Calculated formation energy, bulk modulus and Poisson's ratio for crystals of space group Cm

Below are calculated values of the formation energy, bulk modulus and Poisson's ratio for 9 crystals of space group Cm. The method throughout was PET-MAD-S 1.6, run in UPET 0.3.1. Unlike the other columns, the mean atomic mass is not a computed quantity but follows from the formula.

```
crystal        formation energy (eV/atom)  mean atomic mass (u)  bulk modulus (GPa)  Poisson's ratio
CdHg4Te4S                         -0.2746                 145.7               40.60             0.36
Ga5SbAs3P                         -0.3954                  72.6               62.30             0.23
Ga2In4Sb3As3                      -0.2740                  99.1               49.47             0.28
Y3Al2InN6                         -1.3448                  43.3              121.11             0.29
Hg4Te2SeS                         -0.1997                 146.1               42.54             0.37
Si3Ge4Sn3                          0.0891                  73.1               60.77             0.26
Mg10AlIn3                         -0.0988                  43.9               43.20             0.27
Al2Ga3InAs4N2                     -0.4636                  58.8               88.43             0.26
ZrHf5C5N                          -1.2937                  88.1              220.01             0.19
```

Bulk modulus and formation energy broadly run against each other here: a higher bulk modulus usually comes with a lower formation energy. Compare Si3Ge4Sn3 and CdHg4Te4S. Although Si3Ge4Sn3 has the higher bulk modulus (60.77 GPa, with 40.60 GPa for CdHg4Te4S), its formation energy is higher, at 0.0891 eV/atom against -0.2746 eV/atom. Of the crystals listed, ZrHf5C5N has the highest bulk modulus, at 220.01 GPa, whilst CdHg4Te4S has the lowest, at 40.60 GPa. Taking only the 3 crystals that contain nitrogen gives a mean bulk modulus of 143.18 GPa. The rest of the table gives 49.81 GPa.